**Table of maximum zone-centre phonon frequency without LO shift, band gap and formation energy, crystals of space group R3m**

Calculated maximum zone-centre phonon frequency without LO shift, band gap and formation energy for 16 crystals of space group R3m follow. Method: PBEsol, program: GPAW.

| crystal | max. phonon at Γ, no LO shift (cm⁻¹) | band gap (eV) | formation energy (eV/atom) |
|---|---|---|---|
| Sc2O3 | 620.4 | 2.927 | -3.501 |
| KPO3 | 1240.7 | 3.083 | -2.005 |
| Cs2TeBr3Cl3 | 253.7 | 2.221 | -1.338 |
| Rb2TeBr3Cl3 | 257.4 | 2.119 | -1.284 |
| K2TeBr3Cl3 | 261.0 | 2.051 | -1.243 |
| Na2TeBr3Cl3 | 258.7 | 2.002 | -1.059 |
| MgZnSeS | 347.0 | 1.875 | -1.035 |
| NaBiSeS | 222.4 | 1.211 | -0.751 |
| MgPbSe2 | 270.2 | 1.088 | -0.708 |
| LiAsSe2 | 272.6 | 0.484 | -0.516 |
| K4ZnAsP | 395.4 | 0.862 | -0.400 |
| SnPb3Te4 | 84.6 | 0.000 | -0.340 |
| MgSnN2 | 667.4 | 0.000 | -0.316 |
| CuAuI2 | 150.6 | 0.258 | -0.144 |
| AlInBiAs | 341.6 | 0.000 | -0.078 |
| VInC2 | 817.9 | 0.613 | 0.681 |

In this set, band gap does not follow maximum zone-centre phonon frequency without LO shift in any clear way. Down the group, maximum zone-centre phonon frequency without LO shift does not change in one direction: Na2TeBr3Cl3 258.7 cm⁻¹, K2TeBr3Cl3 261.0 cm⁻¹, Rb2TeBr3Cl3 257.4 cm⁻¹, Cs2TeBr3Cl3 253.7 cm⁻¹.